### Calculated values: work function and density of states near the Fermi level of films with (10-10) faces

The following table gives calculated work function and density of states near the Fermi level for 13 films with (10-10) faces. The calculations used PW91 as implemented in VASP 6.6.1. The geometries used here come from an earlier relaxation with PBEsol.

```
crystal             crystal structure                    film  work function (eV)  DOS within 0.2 eV of the Fermi level (states/eV per atom)
LaZnNi(10-10)                   P-62m                  18.5 Å                 2.7                                                      0.760
CsC8(10-10)                    P6/mmm                  17.2 Å                 2.9                                                      0.382
ZrHfC2(10-10)                    R-3m                   5.7 Å                 4.0                                                      0.650
NiBi(10-10)                 NiAs type                  14.2 Å                 4.2                                                      0.719
W2Mo(10-10)                 CdI2 type                  15.4 Å                 4.4                                                      0.597
TaMoN2(10-10)                       –   7 Å, N at the surface                 4.4                                                      0.445
MoC(10-10)                  NiAs type                  10.0 Å                 4.5                                                      0.406
MoP(10-10)                  NiAs type                  11.1 Å                 4.8                                                      0.520
Ta3Mo3As2N4(10-10)                  –  7 Å, As at the surface                 4.9                                                      0.579
Ru(10-10)                         hcp                   7.0 Å                 4.9                                                      1.384
NiPd(10-10)                      R-3m                   6.1 Å                 5.0                                                      1.626
Ta3Mo3P2N4(10-10)                   –   7 Å, P at the surface                 5.0                                                      0.584
PtTeSe(10-10)                   P-3m1                  17.0 Å                 5.2                                                      0.429
```

The work function is largest for PtTeSe(10-10), with 5.2 eV, and smallest for LaZnNi(10-10), with 2.7 eV. Knowing the work function of one of these crystals gives little indication of its density of states near the Fermi level. The 3 crystals that contain carbon have a mean work function of 3.8 eV. For the others, the mean is 4.5 eV.